Maximum zone-centre phonon frequency without LO shift and elastic constant C11 of crystals of space group R-3m

We list 9 crystals of space group R-3m in the table below. Each row shows the maximum zone-centre phonon frequency without LO shift and elastic constant C11 of one crystal. These values were computed with EAM in LAMMPS 22 Jul 2025.

\begin{tabular}{lrr}
\hline
crystal & max. phonon at Γ, no LO shift (cm⁻¹) & C11 (GPa) \\
\hline
NiAg & 224.6 & 189.7 \\
Co2Ag3 & 230.4 & 224.2 \\
Fe3Pd2 & 249.1 & 250.3 \\
FeCo2Pd4 & 251.2 & 289.7 \\
W2Mo5 & 255.1 & 469.3 \\
Mg2Cu3Au & 258.1 & 135.9 \\
Fe4Pd & 288.1 & 303.6 \\
Al3Cu4 & 290.0 & 118.9 \\
Co2Ni2Pt & 301.0 & 274.5 \\
\hline
\end{tabular}

Co2Ni2Pt has the highest maximum zone-centre phonon frequency without LO shift in the table, at 301.0 cm⁻¹. NiAg has the lowest, at 224.6 cm⁻¹. No clear link between the elastic constant C11 and the maximum zone-centre phonon frequency without LO shift appears in this table.